### The longitudinal speed of sound and Debye temperature of crystals that contain oxygen

This table collects 13 crystals that contain oxygen together with their longitudinal speed of sound and Debye temperature. The values come from calculations with SevenNet-l3i5, run in SevenNet 0.13.0.

```
crystal     structure  longitudinal speed of sound (km/s)  elastic Debye temperature (K)
HfTiSiGeO8      I-4m2                               7.643                            588
HfTiCd2O6          R3                               5.712                            424
NaHf2BiO6       Fm-3m                               5.726                            418
SrHf2SnO6      P4/mmm                               5.928                            442
Hf5SN5O            Cm                               4.819                            344
MgCoCu2O4          Cm                               4.865                            289
Ca2ZnCdO4      P4/mmm                               6.346                            490
Ca2Nb2O7       Cmc2_1                               6.207                            463
Mn2SiO4        spinel                               7.265                            479
Sr3LiSbO6        R-3c                               5.433                            409
LaScBe2O5          Cc                               5.980                            497
ZrTiO2            P-6                               7.115                            544
Sc2GaInO6       P-3m1                               6.558                            425
```

As a general tendency, the longitudinal speed of sound is higher where the Debye temperature is higher. LaScBe2O5 and Sc2GaInO6 go against this. With 497 K, LaScBe2O5 has the higher Debye temperature (for Sc2GaInO6 it is 425 K), but the longitudinal speed of sound of LaScBe2O5, 5.980 km/s, is lower than that of Sc2GaInO6, 6.558 km/s. If you take only the 3 crystals that contain titanium, their longitudinal speed of sound averages 6.823 km/s, compared with 5.913 km/s for the rest. The highest longitudinal speed of sound belongs to HfTiSiGeO8 (7.643 km/s), and the lowest to Hf5SN5O (4.819 km/s).